**Calculated density of states near the Fermi level and work function of films with (110) faces**

The table below lists the density of states near the Fermi level and work function of 10 films with (110) faces, calculated with PW91 in VASP 6.6.1. All structures used here had first been relaxed with PBEsol.

\begin{tabular}{lrrrr}
\hline
crystal & crystal structure & film & DOS within 0.2 eV of the Fermi level (states/eV per atom) & work function (eV) \\
\hline
ZrHfC2(110) & P4/mmm & 11.6 Å & 0.170 & 4.1 \\
Ga2Cu(110) & antifluorite & 10.2 Å & 0.343 & 4.5 \\
CoSi2(110) & fluorite & 15.0 Å & 0.453 & 4.9 \\
Li2InPd(110) & F-43m & 8.9 Å & 0.481 & 4.0 \\
WSiGe(110) & I4mm & 6.9 Å & 0.623 & 4.3 \\
V2ZnAl(110) & P4/mmm & 9.1 Å & 0.807 & 4.1 \\
TiCuRu2(110) & P4/mmm & 4.3 Å & 0.960 & 4.1 \\
ScAg(110) & CsCl type & 4.8 Å & 1.270 & 3.6 \\
RuO2(110) & I4\_1/amd & 4.0 Å & 1.343 & 4.7 \\
MgTi(110) & CsCl type & 7.1 Å & 1.722 & 4.2 \\
\hline
\end{tabular}

MgTi(110) shows the highest density of states near the Fermi level in the table (1.722 states/eV per atom), while the lowest belongs to ZrHfC2(110) (0.170 states/eV per atom). The work function does not follow the density of states near the Fermi level in any clear way here.